**Results for crystals of four elements: volumes per atom**

Listed are 7 crystals of four elements with their volumes per atom, as calculated in VASP 6.6.1 with PBE+U. The mean atomic mass was not calculated but followed from the formula.

| crystal | structure | mean atomic mass (u) | volume per atom (Å³) |
|---|---|---|---|
| BaZrAl2O6 | R32 | 37.9 | 11.12 |
| CaCuSO | Pmmm | 37.9 | 16.62 |
| NaLuCo2F8 | I422 | 39.0 | 12.35 |
| Ba2VGaO5 | Ima2 | 52.8 | 15.18 |
| Cs6TiCrO7 | Pc | 67.3 | 24.84 |
| GdTmMnB2 | Pnma | 80.5 | 17.31 |
| Zn5HgTe3Se3 | P3m1 | 95.6 | 27.08 |

Where the volume per atom was larger, the mean atomic mass was mostly higher too. The comparison of CaCuSO with NaLuCo2F8 ran the other way. With 16.62 Å³ against 12.35 Å³, CaCuSO had the larger volume per atom, yet its mean atomic mass of 37.9 u was lower than the 39.0 u of NaLuCo2F8. The volume per atom ranged from 11.12 Å³ for BaZrAl2O6 to 27.08 Å³ for Zn5HgTe3Se3.